# Outward shift of the neighbours and defect formation energy of nitrogen vacancies

The following values of outward shift of the neighbours and defect formation energy were obtained by calculation for 13 nitrogen vacancies. All calculations used SevenNet-l3i5 as implemented in SevenNet.

```
crystal     crystal structure                                               defect  mean outward shift of neighbours (Å)  defect formation energy (eV)
Ge3N4                   I-43d                          N vacancy, cell of 27 atoms                                -0.151                         1.743
Si2N2O                 Cmc2_1                          N vacancy, cell of 29 atoms                                -0.119                         4.626
Si3Ge3N8                  P-6  N vacancy (next to 2 Ge and 1 Si), cell of 27 atoms                                -0.108                         2.801
Si3N4                    P31c            N vacancy (site 3 of 4), cell of 27 atoms                                -0.094                         5.235
ZrHf3N4                 Pm-3m  N vacancy (next to 4 Hf and 2 Zr), cell of 31 atoms                                -0.019                         2.898
ZrTiN2                   Amm2            N vacancy (site 2 of 6), cell of 23 atoms                                 0.023                         2.916
ZrTi4N5                  I4/m  N vacancy (next to 5 Ti and 1 Zr), cell of 29 atoms                                 0.051                         2.980
Ca2ZnN2                I4/mmm                          N vacancy, cell of 24 atoms                                 0.064                         1.101
ScAlIn3N5                 R3m            N vacancy (site 1 of 5), cell of 29 atoms                                 0.079                         3.976
Al3InN4                 Pm-3m           N vacancy (next to 6 Al), cell of 31 atoms                                 0.090                         5.003
GaInN2                    R3m  N vacancy (next to 3 Ga and 1 In), cell of 27 atoms                                 0.120                         2.766
Sc7AlN8                  C2/m            N vacancy (site 2 of 4), cell of 31 atoms                                 0.132                         3.218
Sc4Al3InN8               C2/m  N vacancy (next to 4 Al and 2 Sc), cell of 47 atoms                                 0.167                         3.073
```

The outward shift of the neighbours does not follow the defect formation energy in any evident way here. Averaged over the 3 crystals that contain silicon, the defect formation energy is 4.221 eV, against 2.967 eV for the remaining crystals.

A nearly equal defect formation energy (2.801 eV for the N vacancy in Si3Ge3N8, 2.766 eV for the N vacancy in GaInN2) does not bring an equal outward shift of the neighbours here: the values are -0.108 Å and 0.120 Å. Among these crystals the defect formation energy is highest for the N vacancy in Si3N4 (5.235 eV) and lowest for the N vacancy in Ca2ZnN2 (1.101 eV).